Here you find 14 crystals of four elements. For each of them, the Young's modulus and elastic constant C11 were calculated with MACE-MPA-0 in MACE, and the table shows the results.

```
crystal	structure	Young's modulus (GPa)	C11 (GPa)
TiNb4CN4	P3m1	319.2	545
TaNbRuW	F-43m	300.8	492
YSc2InN4	P4mm	282.3	358
LiHf2BiO6	Fm-3m	182.3	328
Zr2SiSnO8	I-4m2	169.9	310
Ti2NbSiC4	P3m1	138.1	241
AlNiCuRu	F-43m	129.6	188
TiGaNiCu	P4mm	91.3	134
MgZn3Cd2O6	P3m1	79.3	144
Ca8Sb4H2O	I4/mmm	74.9	87
Sc2Al3InN6	P3m1	74.2	255
Zn4TeSe2S	P3m1	59.6	84
AlInBiP	R3m	47.5	81
MgZnSi2Sb4	I-4	42.6	60
```

Crystals with a higher elastic constant C11 tend to have a higher Young's modulus as well. One exception is Sc2Al3InN6, whose elastic constant C11 of 255 GPa is higher than the 134 GPa of TiGaNiCu, whilst its Young's modulus, 74.2 GPa, is lower than 91.3 GPa. Among the crystals in the table, 3 contain niobium. Their mean Young's modulus is 252.7 GPa, compared with 112.1 GPa for all others.